Each of the 7 crystals of space group F-43m that contain tungsten below appears with its lattice parameter a and elastic constant C11. The values come from calculations with SevenNet-0 in SevenNet 0.13.0.

| crystal | a (Å) | C11 (GPa) |
|---|---|---|
| TaNbW4 | 7.4886 | 299 |
| NbCo4W | 6.6886 | 295 |
| TaNbW2 | 6.4866 | 321 |
| TiTaW2 | 6.4292 | 276 |
| TaW2Mo | 6.4199 | 329 |
| TaCoW2 | 6.2559 | 319 |
| TiNiWMo | 6.1625 | 255 |

Knowing the lattice parameter a of a crystal here tells little about its elastic constant C11. TaW2Mo has the highest elastic constant C11 in the table, 329 GPa, and TiNiWMo the lowest, 255 GPa.